**Calculated maximum atomic spin moment and density of states near the Fermi level for a set of crystals that contain selenium**

We report the maximum atomic spin moment and density of states near the Fermi level of 10 crystals that contain selenium. All values were obtained from RPBE calculations performed with GPAW. The crystal structures entering these calculations had been optimized with PBEsol.

| crystal | max. spin moment of an atom (μB) | DOS within 0.2 eV of the Fermi level (states/eV per atom) |
|---|---|---|
| Co3Sn2TeSe (R3m) | 0.252 | 0.60 |
| Co3Sn2SeS (R3m) | 0.303 | 0.49 |
| Co3Sn2SeO (R3m) | 0.349 | 0.41 |
| VCuSeO (Pmm2) | 1.711 | 0.55 |
| VCuSeS (Pmm2) | 1.858 | 0.36 |
| VCuTeSe (Pmm2) | 1.953 | 0.40 |
| FeBiSe3 (R3m) | 2.456 | 0.69 |
| MnNiSeS (Pmc2_1) | 3.367 | 0.40 |
| MnSe (NiAs type) | 3.611 | 0.71 |
| MnCu2SnSe4 (I-42m) | 3.969 | 0.19 |

The density of states near the Fermi level ranges from 0.19 states/eV per atom for MnCu2SnSe4 to 0.71 states/eV per atom for MnSe. For the crystals listed, the maximum atomic spin moment shows no evident dependence on the density of states near the Fermi level.